### Calculated maximum atomic spin moment and gap between filled and empty levels of point defects in crystals that contain zirconium

This table reports calculated maximum atomic spin moment and gap between filled and empty levels for 13 point defects in crystals that contain zirconium. All values come from PBE calculations performed in CP2K. All structures were first relaxed using PBEsol, and the present calculations were performed on these relaxed structures.

| crystal | crystal structure | defect | max. spin moment of an atom (μB) | gap between filled and empty levels (eV) |
|---|---|---|---|---|
| ZrHfO4 | P-4m2 | In-doped, cell of 24 atoms | 0.08 | 0.000 |
| ZrHfTi2O8 | Cmm2 | 6.25% P | 0.80 | 0.494 |
| ZrTiPb2O6 | I4mm | V-doped, cell of 40 atoms | 1.01 | 0.787 |
| ZrSiC2 | P6_3mc | 25% Sc, +1% biaxial strain in the (0001) plane | 0.57 | 0.000 |
| BaZrO3 | cubic perovskite | V-doped, cell of 40 atoms | 1.03 | 0.319 |
| Zr2HfTiO8 | P-42m | V-doped, cell of 24 atoms | 1.07 | 0.640 |
| Zr2WMoO10 | Cm | 10% N | 0.68 | 0.533 |
| Ba2ZrTiO6 | Fm-3m | Ba vacancy, cell of 39 atoms | 0.00 | 0.000 |
| ZrHfSnSe6 | – | Hf vacancy, sheet, cell of 35 atoms | 0.32 | 0.000 |
| ZrTi3O8 | Pm | Ga-doped, cell of 24 atoms | 0.21 | 0.022 |
| Zr2TiGeO8 | Cm | 12.5% N | 0.76 | 0.308 |
| ZrHf3O8 | Pmm2 | 3.12% N | 0.70 | 0.084 |
| ZrHfN2Cl2 | – | Te-doped, sheet, cell of 24 atoms | 0.74 | 0.000 |

Averaged over the 10 crystals that contain oxygen, the gap between filled and empty levels is 0.319 eV. The remaining crystals average 0.000 eV. Crystals with a larger gap between filled and empty levels tend to have a larger maximum atomic spin moment as well, although the trend is not without exceptions. An exception is Zr2WMoO10 with 10% N. Its gap between filled and empty levels (0.533 eV) is larger than that of Zr2TiGeO8 with 12.5% N (0.308 eV), yet its maximum atomic spin moment, 0.68 μB, is smaller than the 0.76 μB of Zr2TiGeO8 with 12.5% N.